## Computed ionisation energy and minimum direct gap for films with (10-10) faces

For 7 films with (10-10) faces we calculated the ionisation energy and minimum direct gap with rSCAN, using GPAW. The results are collected in the table below. Prior to these calculations, all structures were relaxed with PBEsol.

```
crystal           crystal structure                    film  ionisation energy (eV)  minimum direct gap (eV)
Sc2GaInO6(10-10)              P-3m1                   5.8 Å                   6.212                     2.22
AlP(10-10)                 wurtzite                  16.7 Å                   6.011                     2.27
GaP(10-10)                        –  10 Å, P at the surface                   5.551                     1.80
GaAs(10-10)                wurtzite                  10.4 Å                   5.216                     1.36
GaInCu2O4(10-10)              P-3m1                  13.6 Å                   5.111                     0.97
BP(10-10)                  wurtzite                  16.5 Å                   5.096                     1.58
Ge(10-10)                  P6_3/mmc        10.4 Å, H-capped                   4.505                     0.96
```

AlP(10-10) shows the largest minimum direct gap (2.27 eV) and Ge(10-10) the smallest (0.96 eV). In general, the ionisation energy tends to be higher where the minimum direct gap is larger. This tendency is not without exceptions. AlP(10-10) has a larger minimum direct gap than Sc2GaInO6(10-10) (2.27 eV against 2.22 eV), yet its ionisation energy is lower (6.011 eV against 6.212 eV). Separating the table into the 3 crystals that contain phosphorus and the others gives mean minimum direct gaps of 1.88 eV and 1.38 eV respectively.